### Table of maximum shift of a host atom and defect formation energy for zirconium interstitials

Here we collect calculated maximum shift of a host atom and defect formation energy for 12 zirconium interstitials. The calculations used PBE+D3(BJ) and were run in VASP 6.6.1.

| crystal | crystal structure | defect | max. shift of a host atom (Å) | defect formation energy (eV) |
|---|---|---|---|---|
| ZrS2 | CdI2 type | Zr interstitial, cell of 28 atoms | 0.20 | 2.752 |
| ZrCl3 | P6_3/mcm | Zr interstitial, cell of 25 atoms | 0.35 | 1.625 |
| ZrPCl | P3m1 | Zr interstitial, +0.8% biaxial strain in the (0001) plane, cell of 28 atoms | 0.22 | -0.658 |
| ZrTe2 | CdI2 type | Zr interstitial, −0.75% biaxial strain in the (0001) plane, cell of 28 atoms | 0.16 | -0.866 |
| ZrPtTeSe3 | P3m1 | Zr interstitial, cell of 25 atoms | 2.73 | -1.357 |
| ZrHf3Se8 | C2/m | Zr interstitial, cell of 25 atoms | 0.12 | -1.569 |
| ZrHf2Se2S4 | C2/m | Zr interstitial, cell of 28 atoms | 0.15 | -1.708 |
| ZrTiSe4 | P2/m | Zr interstitial, +2.4% biaxial strain in the (100) plane, cell of 25 atoms | 0.17 | -2.074 |
| ZrSnS4 | P-3m1 | Zr interstitial, cell of 25 atoms | 0.37 | -2.367 |
| ZrSn3Se5S3 | Pm | Zr interstitial, cell of 25 atoms | 0.38 | -2.757 |
| ZrSeS | P6_3mc | Zr interstitial, cell of 25 atoms | 0.15 | -4.092 |
| Zr2SeS3 | P3m1 | Zr interstitial, cell of 25 atoms | 0.16 | -4.375 |

The maximum shift of a host atom is largest for the Zr interstitial in ZrPtTeSe3 (2.73 Å) and smallest for the Zr interstitial in ZrHf3Se8 (0.12 Å). We see no clear trend connecting the maximum shift of a host atom to the defect formation energy here. All defects considered here are neutral. Their energies refer to exchange of atoms with the pure elements.